## Overview of bulk modulus, elastic constant C44 and minimum optical phonon frequency for crystals that contain titanium

This page gives calculated bulk modulus, elastic constant C44 and minimum optical phonon frequency for 10 crystals that contain titanium. The calculations were done in MACE at the MACE-MPA-0 level.

| crystal | bulk modulus (GPa) | C44 (GPa) | min. optical phonon at Γ (cm⁻¹) |
|---|---|---|---|
| TiWC (P3m1) | 262.4 | 85.8 | 159.9 |
| TiSbO3 (R3m) | 95.2 | 29.1 | 133.0 |
| Ti2CoNiO6 (R3) | 179.3 | 64.5 | 129.5 |
| TiGaNiCu (P4mm) | 123.1 | 55.5 | 121.5 |
| LiTi4TlO8 (F-43m) | 116.5 | 26.2 | 99.2 |
| Ti3NbN4 (P4/mmm) | 262.7 | 100.9 | 97.0 |
| Ti3AuC (Pm-3m) | 176.5 | 63.7 | 84.0 |
| TiCu9Pt2 (P4/mmm) | 143.3 | 87.0 | 69.4 |
| HfTiCd2O6 (R3) | 110.8 | 32.9 | 59.6 |
| TiNb2N3 (I4/mmm) | 284.8 | 75.0 | 48.2 |

The minimum optical phonon frequency and the bulk modulus show no obvious trend against each other in this set. Of all crystals in the table, TiWC has the highest minimum optical phonon frequency (159.9 cm⁻¹) and TiNb2N3 the lowest minimum optical phonon frequency (48.2 cm⁻¹).